For this table we took 16 crystals that contain germanium and ran PBE calculations in Quantum ESPRESSO to get their formation energy, volume per atom and density. The mean atomic mass in the table was not a calculated result. It followed directly from the formula.

| crystal | structure | formation energy (eV/atom) | volume per atom (Å³) | density (g/cm³) | mean atomic mass (u) |
|---|---|---|---|---|---|
| ZrHfSiGeO8 | I-4 | −2.81 | 10.4 | 6.7 | 41.54 |
| Ti3Co3Si2Ge | P-62m | −0.71 | 13.3 | 6.3 | 49.91 |
| Si5Ge2C3 | Imm2 | 0.13 | 13.6 | 3.9 | 32.17 |
| Zr3HfNi7Ge6 | R-3m | −0.61 | 14.7 | 8.6 | 76.40 |
| CdGePN | P3m1 | 0.10 | 18.7 | 5.1 | 57.51 |
| Ga3Ge | P6_3/mmc | 0.10 | 19.1 | 6.1 | 70.45 |
| CdGeAsN | P3m1 | 0.13 | 20.1 | 5.7 | 68.49 |
| KSrAl7Ge | P4mm | −0.13 | 22.5 | 2.9 | 38.82 |
| CdGeSbN | P3m1 | 0.27 | 22.9 | 5.8 | 80.20 |
| TiSi2Ge4Sn | P-42m | 0.20 | 24.5 | 4.4 | 64.16 |
| Ge2TeS | Cm | −0.14 | 24.8 | 5.1 | 76.23 |
| GeSn | NiAs type | 0.20 | 25.2 | 6.3 | 95.67 |
| SiGe2Sn3 | P3m1 | 0.11 | 29.4 | 5.0 | 88.25 |
| GeSnTe2 | P4/mmm | −0.15 | 30.1 | 6.2 | 111.63 |
| GeSn | R-3m | 0.03 | 30.1 | 5.3 | 95.67 |
| SiGe2Pb3 | P3m1 | 0.32 | 32.6 | 6.7 | 132.49 |

SiGe2Pb3 stood out with the largest volume per atom of the set, 32.6 Å³, and ZrHfSiGeO8 with the smallest volume per atom, 10.4 Å³. Crystals whose mean atomic mass was higher usually had a volume per atom that was larger as well, with some exceptions. An exception we marked was Zr3HfNi7Ge6. Its mean atomic mass of 76.40 u was higher than the 38.82 u of KSrAl7Ge, but its volume per atom of 14.7 Å³ came out smaller than the 22.5 Å³ of KSrAl7Ge. Swapping one element for the next one down its group, as in CdGePN 18.7 Å³, CdGeAsN 20.1 Å³, CdGeSbN 22.9 Å³, raised the volume per atom at each step. PBE usually gives volumes slightly larger than measured, and so densities slightly too low.